For 14 crystals of space group Cm that contain selenium, formation energy and Poisson's ratio were calculated with PET-OMat-S+D3(BJ) using UPET. The results are listed below.

```
crystal       formation energy (eV/atom)  Poisson's ratio
InSb3Te4Se2                        −0.20             0.31
BiSb3Te4Se2                        −0.22             0.25
Cd2Hg2Te3Se                        −0.24             0.37
HgSnSe2                            −0.25             0.29
Bi4TeSe5                           −0.37             0.29
MoTeSe                             −0.46             0.25
Sn3Se2S4                           −0.48             0.27
GaIn3Se4                           −0.49             0.27
GaIn5Se5S                          −0.51             0.26
Mo4TeSe7                           −0.63             0.25
Mg3Zn3Te2Se4                       −0.80             0.34
MgMnSe2                            −0.81             0.38
RbKSe3                             −0.83             0.27
ZrHfSe3S                           −1.43             0.21
```

Across these crystals, Poisson's ratio and formation energy vary without a clear connection.

Whether each of these crystals can actually be made is not settled by calculations of this kind. Some of them exist only on paper.